Below are the calculated Young's modulus, elastic constant C11, elastic constant C44 and elastic constant C12 of 8 crystals of two elements. All values come from r2SCAN+SOC calculations in VASP.

```
crystal           Young's modulus (GPa)  C11 (GPa)  C44 (GPa)  C12 (GPa)
TlCl (rock salt)                  18.37       48.3        2.6        9.1
InSb (wurtzite)                   56.46       77.2       17.8       33.0
InAs (wurtzite)                   72.46       97.4       23.3       41.5
YF3 (ReO3 type)                   79.93      209.4        9.6       12.4
InF3 (ReO3 type)                  97.62      240.6       14.1       24.5
InN (rock salt)                  279.26      300.5      135.6      135.0
TaAs (I4_1md)                    258.23      310.7       96.9      155.7
TaP (I4_1md)                     313.81      372.7      120.3      166.6
```

- Of the crystals listed, TaP has the highest Young's modulus (313.81 GPa) and TlCl the lowest (18.37 GPa).
- As a tendency, the Young's modulus is higher for the crystals with a higher elastic constant C11.
- TaAs and InN run against this tendency. The elastic constant C11 is 310.7 GPa for TaAs and 300.5 GPa for InN, but the Young's modulus of TaAs, 258.23 GPa, is lower than that of InN, 279.26 GPa.